Table of volume per atom and density, crystals that contain tellurium

For 15 crystals that contain tellurium, the volume per atom and density were calculated with PET-OMAD-S using UPET. The results are collected in the following table.

| crystal | structure | volume per atom (Å³) | density (g/cm³) |
|---|---|---|---|
| Mg2CdHg2Te5 | C222 | 34.0 | 5.86 |
| MgHgTe2 | I-42d | 34.0 | 5.87 |
| Mg2ZnHgTe3Se | Pm | 30.6 | 5.27 |
| Mg4Cd2Te3Se2S | Cm | 29.4 | 4.21 |
| MgCd3TeSe3 | P3m1 | 29.3 | 5.15 |
| Cd3TeSeS | Imm2 | 28.8 | 5.53 |
| ZnHgTeSe | R3m | 28.3 | 6.92 |
| YTe | rock salt | 27.9 | 6.43 |
| SnSb2Te2S2 | R-3m | 26.1 | 6.19 |
| Zn3CdTe2SeS | Cm | 25.6 | 5.46 |
| Sn2TeS3 | R-3m | 25.1 | 5.08 |
| Ge2SnTeSe2 | Imm2 | 24.8 | 6.12 |
| Mg6Te3Se2S | P-62m | 22.5 | 4.41 |
| GaAgTeSe | P4/mmm | 22.0 | 7.25 |
| SiTeH2 | P4/mmm | 15.5 | 4.24 |

The highest density in the table belongs to GaAgTeSe, at 7.25 g/cm³. The lowest belongs to Mg4Cd2Te3Se2S, at 4.21 g/cm³. For these crystals, knowing the density gives little indication of the volume per atom. The density equals the mean atomic mass divided by the volume per atom. With the mass in u and the volume in Å³, the quotient is multiplied by 1.6605 to give g/cm³. Mg4Cd2Te3Se2S and SiTeH2 have nearly the same density (4.21 g/cm³ and 4.24 g/cm³) but clearly different values of the volume per atom (29.4 Å³ and 15.5 Å³).